Here we list density of states near the Fermi level and work function for 13 films that contain silicon. The calculations used PW91 and were run in SIESTA. Structure relaxation was done with PBEsol prior to the calculations listed here.

```
crystal,crystal structure,film,DOS within 0.2 eV of the Fermi level (states/eV per atom),work function (eV)
PdPtSiGe(010),Pmc2_1,6.1 Å,0.417,4.2
CoNi2PtSi4(010),–,"12 Å, Pt at the surface",0.436,4.4
CoNi2Si6(100),Immm,7.6 Å,0.263,4.8
NbIrSi(100),Pnma,6.4 Å,0.539,4.6
CoPtSi2(100),Pmn2_1,10.3 Å,0.379,4.7
Pd2SiGe(100),P2_1,14.8 Å,0.345,4.5
CoPtSiGe(100),Pmn2_1,7.0 Å,0.652,4.6
Si3C(100),Pmn2_1,8.4 Å,0.166,4.7
ZrWSi(010),Ima2,9.4 Å,0.837,3.1
TaSi2(0001),P6_422,6.6 Å,0.815,4.1
NiPtSiGe(100),Pmn2_1,3.5 Å,0.647,4.8
CaZrCo4Si4(010),C2/m,5.7 Å,0.781,3.9
HfTiSi2(110),Pmc2_1,9.0 Å,0.722,3.1
```

For the 3 crystals that contain nickel, the work function averages 4.7 eV. For the remaining crystals it averages 4.2 eV. Crystals with a higher density of states near the Fermi level mostly have a smaller work function. There are exceptions. Compare NiPtSiGe(100) and Pd2SiGe(100). NiPtSiGe(100) has the higher density of states near the Fermi level, 0.647 states/eV per atom against 0.345 states/eV per atom. But its work function is larger, 4.8 eV against 4.5 eV. This also happens for CoPtSiGe(100) and PdPtSiGe(010). CoPtSiGe(100) has a higher density of states near the Fermi level than PdPtSiGe(010) (0.652 states/eV per atom vs. 0.417 states/eV per atom). Its work function is still larger than that of PdPtSiGe(010) (4.6 eV vs. 4.2 eV).